Calculated volume per atom and density of crystals of space group Pm-3m

This table gives calculated volume per atom and density for 11 crystals of space group Pm-3m. The method is PBE, and the calculations were done in the unnamed code.

| crystal | volume per atom (Å³) | density (g/cm³) |
|---|---|---|
| LuAuC6 | 10.6 | 8.7 |
| HfB3N | 9.4 | 7.9 |
| LiHf3Si | 24.3 | 7.8 |
| Mn | 12.0 | 7.6 |
| Co4F | 12.2 | 6.9 |
| V3NiMo | 17.7 | 5.8 |
| Nb2C3 | 13.2 | 5.6 |
| Al3BiO | 18.3 | 5.6 |
| GaAs4 | 24.9 | 4.9 |
| Sr | 56.3 | 2.6 |
| Rb4O | 47.0 | 2.5 |

At one end of the density column stands LuAuC6 with 8.7 g/cm³. At the other end stands Rb4O with 2.5 g/cm³. There is a broad trend in the table. A larger volume per atom tends to go with a lower density, though not in every case.

Compare LiHf3Si with Nb2C3. With 24.3 Å³ against 13.2 Å³, LiHf3Si has the larger volume per atom. Its density, however, is higher, at 7.8 g/cm³ against 5.6 g/cm³. Although the atoms of LiHf3Si take up more room than those of Nb2C3, LiHf3Si is denser. This is because its mean atomic mass, 114.10 u, is higher than that of Nb2C3, 44.37 u.